### Computed values of maximum zone-centre phonon frequency without LO shift, minimum optical phonon frequency, band gap and lattice parameter a for crystals of space group R3m that contain selenium

Using PBEsol+D3(BJ) in SIESTA 5.4.2, the maximum zone-centre phonon frequency without LO shift, minimum optical phonon frequency, band gap and lattice parameter a were calculated for 10 crystals of space group R3m that contain selenium, and these values make up the table below.

| crystal | max. phonon at Γ, no LO shift (cm⁻¹) | min. optical phonon at Γ (cm⁻¹) | band gap (eV) | a (Å) |
|---|---|---|---|---|
| Al2SeS | 489 | 71.3 | 1.1 | 3.615 |
| ZnAlAsSe | 385 | 56.4 | 1.7 | 3.992 |
| AlHgAsSe | 365 | 33.0 | 0.5 | 4.107 |
| Ga2SeS | 343 | 61.5 | 1.1 | 3.656 |
| MgHg3Se2S2 | 330 | 11.2 | 0.0 | 4.198 |
| MgCd3Se2S2 | 328 | 25.6 | 1.0 | 4.158 |
| Ga2TeSe | 305 | 47.8 | 0.2 | 3.907 |
| GaInSe2 | 276 | 45.4 | 0.3 | 3.861 |
| In2SeS | 275 | 41.5 | 0.5 | 3.924 |
| GaHgSbSe | 246 | 26.3 | 0.0 | 4.289 |

Of all the crystals in the table, GaHgSbSe has the largest lattice parameter a at 4.289 Å, while Al2SeS has the smallest lattice parameter a at 3.615 Å. Crystals with a higher minimum optical phonon frequency tend to have a smaller lattice parameter a, although this is a general tendency and not a strict rule. ZnAlAsSe does not follow this trend, however: its minimum optical phonon frequency is higher than that of GaInSe2 (56.4 cm⁻¹ against 45.4 cm⁻¹), yet its lattice parameter a, 3.992 Å, is larger than the 3.861 Å of GaInSe2.